**Volume per atom and maximum atomic spin moment of crystals that contain iron from calculation**

The following table summarizes the volume per atom and maximum atomic spin moment calculated for 8 crystals that contain iron, where every calculation used PBE in VASP.

```json
[
  {"crystal": "SrFe2Sn9", "structure": "P6/mmm", "volume per atom (Å³)": 26.2, "max. spin moment of an atom (μB)": 2.15},
  {"crystal": "Hf4Fe5Ni3", "structure": "P6_3/mmc", "volume per atom (Å³)": 13.9, "max. spin moment of an atom (μB)": 1.73},
  {"crystal": "InFeNi21Si6", "structure": "F-43m", "volume per atom (Å³)": 11.9, "max. spin moment of an atom (μB)": 3.22},
  {"crystal": "Zn13Fe4Si4", "structure": "F-43m", "volume per atom (Å³)": 14.6, "max. spin moment of an atom (μB)": 0.00},
  {"crystal": "LuV4Al4Fe4", "structure": "I4/mmm", "volume per atom (Å³)": 14.0, "max. spin moment of an atom (μB)": 1.48},
  {"crystal": "Ca5Fe2As6", "structure": "Pbam", "volume per atom (Å³)": 23.7, "max. spin moment of an atom (μB)": 2.83},
  {"crystal": "Y5Fe4Si6", "structure": "Immm", "volume per atom (Å³)": 18.0, "max. spin moment of an atom (μB)": 1.97},
  {"crystal": "FeNi2Pb2", "structure": "Pnma", "volume per atom (Å³)": 17.1, "max. spin moment of an atom (μB)": 2.46}
]
```

The volume per atom does not follow the maximum atomic spin moment in any evident way across this set. The maximum atomic spin moment is largest for InFeNi21Si6 (3.22 μB) and smallest for Zn13Fe4Si4 (0.00 μB).

Volumes calculated with PBE are usually slightly larger than measured, so the resulting densities are slightly too low.